Listed below are the substitution energy and density of states near the Fermi level of 10 point defects in crystals that contain phosphorus. All values were calculated with PBE in CP2K 2026.2.

```
crystal     crystal structure                                                            defect  substitution energy (eV)  DOS within 0.4 eV of the Fermi level (states/eV per atom)
Nb2AsP                   Imm2                                         C-doped, cell of 36 atoms                     2.174                                                       0.33
Au2PbP2                  Cmcm                                        Sn-doped, cell of 30 atoms                     0.906                                                       0.32
TaP                   WC type                                         W-doped, cell of 36 atoms                     0.899                                                       0.18
Al3GaPN3                 P3m1                                        Si-doped, cell of 32 atoms                     0.794                                                       0.08
Ca3Hg3As2P                 P3                                        Ge-doped, cell of 27 atoms                     0.517                                                       0.35
Na2Re2AsP                P4mm  S-doped, +3% biaxial strain in the (001) plane, cell of 24 atoms                     0.351                                                       0.54
BaAl2P2              P6_3/mmc                                        As-doped, cell of 30 atoms                     0.155                                                       0.09
TaNb2P3                 P-6m2                                        Hf-doped, cell of 24 atoms                    -0.150                                                       0.35
Sc2PBr3                P4/mmm                                        Se-doped, cell of 24 atoms                    -1.665                                                       0.29
In3AsPN                  P3m1                                         O-doped, cell of 24 atoms                    -2.921                                                       0.12
```

Among these crystals, C-doped Nb2AsP has the highest substitution energy, at 2.174 eV, and O-doped In3AsPN the lowest substitution energy, at -2.921 eV. In this set, the density of states near the Fermi level does not follow the substitution energy in any clear way. The defects considered are neutral, and the pure elements serve as the reservoirs for exchanged atoms.